Elastic constant C12, Young's modulus and elastic constant C44 of crystals that contain chromium, calculated values

Listed in this table are 8 crystals that contain chromium, together with their elastic constant C12, Young's modulus and elastic constant C44. All values were calculated with PET-OMat-S using UPET.

```
crystal    structure  C12 (GPa)  Young's modulus (GPa)  C44 (GPa)
Cr6GaPb         Pm-3      101.3                  176.2      56.13
CrMoC          I-4m2      101.6                  320.6     116.58
Ca2CrReO6      Fm-3m      111.3                  181.9      56.72
Cr6InSi         Pm-3      117.1                  231.8      85.38
V3CrO6            R3      153.3                  212.0      90.11
HfTiCrN3        I4mm      163.2                  327.3      88.90
VMnCrAlO6         R3      206.1                  139.3      74.49
TiCrN2           P-6      212.1                  302.1     109.31
```

A tendency is apparent: the Young's modulus is mostly higher in those crystals where the elastic constant C44 is higher. The tendency does not hold for TiCrN2 and HfTiCrN3. With an elastic constant C44 of 109.31 GPa, TiCrN2 lies above HfTiCrN3 at 88.90 GPa, yet the Young's modulus of TiCrN2 is lower, with 302.1 GPa against 327.3 GPa. Although the elastic constant C44 of V3CrO6 (90.11 GPa) is close to that of HfTiCrN3 (88.90 GPa), their Young's moduli differ markedly: 212.0 GPa against 327.3 GPa.